### Calculated volume per atom and elastic constant C44: crystals of space group Im-3m

Calculated volume per atom and elastic constant C44 are given here for 16 crystals of space group Im-3m. The method is EAM, and the program is LAMMPS 22 Jul 2025. Mean atomic masses come from the chemical formula alone.

| crystal | volume per atom (Å³) | mean atomic mass (u) | C44 (GPa) |
|---|---|---|---|
| Au7W | 17.286 | 195.3 | 61.49 |
| TaW7 | 16.054 | 183.5 | 150.00 |
| Ta5W3 | 17.049 | 182.0 | 110.58 |
| Ta7W | 17.666 | 181.3 | 91.96 |
| Ta7Ag | 18.115 | 171.8 | 81.93 |
| TaAg4W3 | 16.785 | 145.5 | 123.69 |
| Ag5W3 | 16.696 | 136.4 | 110.66 |
| Fe5W3 | 12.990 | 103.8 | 137.58 |
| Ti5W3 | 16.842 | 98.9 | 111.47 |
| FeMo7 | 15.195 | 90.9 | 113.01 |
| Fe4Co3Pt | 11.413 | 74.4 | 133.83 |
| Fe7Pt | 11.527 | 73.2 | 127.89 |
| Fe7W | 12.089 | 71.8 | 130.23 |
| Fe5Mo3 | 13.123 | 70.9 | 109.70 |
| Fe4Co3Pd | 11.822 | 63.3 | 118.67 |
| Fe4Co3Ni | 11.409 | 57.4 | 122.66 |

The table shows a tendency. As the elastic constant C44 grows, the volume per atom mostly falls. The tendency fails for TaW7 and Fe4Co3Ni. The elastic constant C44 is 150.00 GPa for TaW7 and 122.66 GPa for Fe4Co3Ni. The volume per atom is 16.054 Å³ for TaW7 and 11.409 Å³ for Fe4Co3Ni, so that of TaW7 is larger.